Crystals that contain oxygen: formation energy, maximum atomic spin moment and band gap

Calculated formation energy, maximum atomic spin moment and band gap (method PBE, code Quantum ESPRESSO 7.5) are tabulated for 15 crystals that contain oxygen.

<table>
<tr><th>crystal</th><th>structure</th><th>formation energy (eV/atom)</th><th>max. spin moment of an atom (μB)</th><th>band gap (eV)</th></tr>
<tr><td>SrIrO3</td><td>Cmcm</td><td>-1.63</td><td>0.2</td><td>0.00</td></tr>
<tr><td>Hf2TiNbO8</td><td>C2/m</td><td>-3.10</td><td>0.4</td><td>0.00</td></tr>
<tr><td>TiTaO4</td><td>Cmmm</td><td>-2.85</td><td>0.4</td><td>0.00</td></tr>
<tr><td>Ba2LaNi3O7</td><td>Pmmm</td><td>-1.85</td><td>0.6</td><td>0.00</td></tr>
<tr><td>LaY2TiO6</td><td>P3m1</td><td>-3.16</td><td>0.7</td><td>0.00</td></tr>
<tr><td>TiAlO3</td><td>R3c</td><td>-2.81</td><td>0.7</td><td>0.00</td></tr>
<tr><td>VPbSeO2</td><td>P4/mmm</td><td>-1.18</td><td>1.0</td><td>0.00</td></tr>
<tr><td>TiNbV2O8</td><td>Pm</td><td>-2.57</td><td>1.0</td><td>0.00</td></tr>
<tr><td>BaSrRu2O6</td><td>P4/mmm</td><td>-1.75</td><td>1.0</td><td>0.00</td></tr>
<tr><td>RuPbO4</td><td>Cmmm</td><td>-0.85</td><td>1.0</td><td>0.00</td></tr>
<tr><td>ZrRuPb2O6</td><td>C2/m</td><td>-1.72</td><td>1.1</td><td>0.00</td></tr>
<tr><td>TiV2RuO6</td><td>R3</td><td>-2.08</td><td>1.4</td><td>0.00</td></tr>
<tr><td>SrCaFePbO6</td><td>F-43m</td><td>-1.71</td><td>2.7</td><td>0.00</td></tr>
<tr><td>Ba2MnCrO6</td><td>P4/mmm</td><td>-2.21</td><td>2.7</td><td>0.00</td></tr>
<tr><td>YMn2O4</td><td>R-3m</td><td>-2.14</td><td>3.9</td><td>0.00</td></tr>
</table>

Maximum atomic spin moment and formation energy show no consistent trend with respect to each other here. The 6 crystals that contain titanium have a mean formation energy of -2.76 eV/atom. For the others, the mean is -1.67 eV/atom. The formation energy ranges from -3.16 eV/atom for LaY2TiO6 to -0.85 eV/atom for RuPbO4. With PBE, calculated band gaps usually come out smaller than measured. Calculations of this kind say nothing about synthesisability. Some of the crystals listed are known only on paper.